## Notes on sheets that contain sulfur: ionisation energy, band gap and electron affinity

The table lists 15 sheets that contain sulfur with their ionisation energy, band gap and electron affinity. All values were calculated with PBE0@PBE in GPAW. Each structure had first been relaxed with a different method, PBE+D3(BJ).

```
crystal                   form  ionisation energy (eV)  band gap (eV)  electron affinity (eV)
SbAsTe2S              3 layers                   5.013          1.187                    3.83
Bi4Te2Se3S            2 layers                   5.680          1.203                    4.48
MoS2                  3 layers                   5.840          2.167                    3.65
WMoS4                 2 layers                   5.937          2.444                    3.48
Sb2S3                 2 layers                   6.047          2.419                    3.63
W2SeS3                2 layers                   6.065          2.539                    3.53
Hf2Se3S               3 layers                   6.374          1.875                    4.50
Zr2Se3S               2 layers                   6.441          1.855                    4.59
ZrHfSe2S2             2 layers                   6.602          1.991                    4.61
P2S3              single layer                   6.613          3.948                    2.66
In8Te2Se5S        single layer                   6.661          2.929                    3.73
Zr3Se2S4          single layer                   6.761          2.262                    4.50
PtSnS4                2 layers                   7.043          2.694                    4.35
InS         parallel, S over S                   7.044          2.980                    4.06
ZrS2                  2 layers                   7.246          2.647                    4.60
```

Among these crystals, the band gap of P2S3 is largest, namely 3.948 eV. That of SbAsTe2S is smallest, namely 1.187 eV. On the whole, the band gap is larger where the ionisation energy is higher. This is a tendency, not a law.

Zr2Se3S is an exception. Its ionisation energy is higher than that of WMoS4 (6.441 eV against 5.937 eV). Yet its band gap, 1.855 eV, is smaller than that of WMoS4, 2.444 eV. ZrS2 is a further exception. Its ionisation energy is higher than that of P2S3, 7.246 eV against 6.613 eV. Yet its band gap is smaller, 2.647 eV against 3.948 eV.